Crystals of three elements compared by densities

Calculations with MACE-MPA-0+D3(BJ), run in MACE 0.3.16, supplied the densities of the 17 crystals of three elements collected in the table below. The mean atomic mass does not come from the calculations at all but simply from the composition in the formula.

```
crystal            density (g/cm³)  mean atomic mass (u)
TiSiO4 (P2)                    2.3                    23
K2SiF6 (Fm-3m)                 2.7                    24
LaSc3S6 (Imm2)                 3.5                    47
Li2TeO3 (C2/c)                 4.0                    32
GaAl3N4 (Cm)                   4.0                    26
InB2P3 (R3)                    4.1                    38
Ga2SeS2 (Imm2)                 4.1                    57
ZrSn3S8 (P2/m)                 4.4                    59
Ge2N2O (Imm2)                  4.6                    38
MgCdTe2 (P-4m2)                4.8                    98
AlGaO3 (R-3)                   5.2                    29
ScInO3 (P6_3/mmc)              5.3                    42
Sb2TeSe2 (R3m)                 6.3                   106
Zr3HfO8 (P-4m2)                7.0                    48
HfTiO4 (P2_12_12)              7.1                    48
CoAgO2 (R-3m)                  7.7                    50
W3Se5S (Cm)                    9.0                   109
```

TiSiO4 has the lowest density in the table (2.3 g/cm³), and W3Se5S the highest (9.0 g/cm³). As a rule, crystals with a higher density here also have a higher mean atomic mass, though the pattern is not without exceptions. Not every crystal follows suit. Although AlGaO3 exceeds LaSc3S6 in density, with 5.2 g/cm³ against 3.5 g/cm³, its mean atomic mass of 29 u is lower than that of LaSc3S6, which is 47 u. The lower density of LaSc3S6 despite its heavier atoms follows from how much space they fill. Each atom takes up 21.8 Å³ on average, whereas in AlGaO3 it is 9.2 Å³, and this difference decides the comparison. The 3 crystals in the table that contain selenium have a mean density of 6.5 g/cm³, compared with 4.8 g/cm³ for the rest.